**The minimum direct gaps of crystals of space group R-3**

The minimum direct gaps of 12 crystals of space group R-3 were calculated with mBJ in VASP, and the results are collected in the following table. A note on structures. These were relaxed with PBEsol before the calculations here. Do not count the mean atomic mass among the results. You can work it out from the formula.

```
crystal	mean atomic mass (u)	minimum direct gap (eV)
Si3GeO8	24	4.35
LiNbO3	30	4.75
TiZnO3	32	3.96
YAlO3	33	6.33
LiSbO3	35	4.81
Ga2O3	37	5.09
LiTaO3	47	5.80
NaTaO3	50	6.15
Cu2WSnO6	53	0.62
MgSiSe3	58	1.63
HfCu2WO6	59	0.59
Hf3GeO8	61	5.65
```

Look at the minimum direct gap and mean atomic mass columns side by side. No clear trend appears in this set.